The table below lists phonon-limited resistivity at 300 K, density of states near the Fermi level and electron mean free path at 300 K for 16 crystals of space group P6/mmm, all calculated at the PBEsol level with the unnamed code.

```
crystal	resistivity from phonons at 300 K (μΩ cm)	DOS within 0.2 eV of the Fermi level (states/eV per atom)	electron mean free path at 300 K (nm)
Nb4Al3	58.39	0.95	2.1
Nb4Cu3	41.94	0.91	3.0
Cu2Mo	23.48	0.86	4.3
Hf	32.29	0.82	4.6
Ta4Al3	58.01	0.81	2.4
In2Ni3Au	16.53	0.81	6.6
LaCu5	22.49	0.66	5.3
LaCu2	18.07	0.61	6.5
Ti4Al3	24.57	0.59	7.2
SrGa2Ag3	24.97	0.49	5.8
SrZn5	14.14	0.37	9.5
CaZn5	12.05	0.33	10.7
CaPt6B2	7.63	0.29	18.6
NaAu2	3.68	0.25	31.2
KAu2	12.21	0.21	18.2
AlB2	3.66	0.12	28.8
```

Ranked by electron mean free path at 300 K, NaAu2 stands at the top with 31.2 nm and Nb4Al3 at the bottom with 2.1 nm. With some exceptions, the crystals whose electron mean free path at 300 K is longer show a lower phonon-limited resistivity at 300 K. The trend does not hold for Ti4Al3 and LaCu5. Although Ti4Al3 has the longer electron mean free path at 300 K (7.2 nm against 5.3 nm), its phonon-limited resistivity at 300 K is higher: 24.57 μΩ cm against 22.49 μΩ cm. The 3 crystals that contain gold have a mean electron mean free path at 300 K of 18.7 nm, and the others one of 8.4 nm.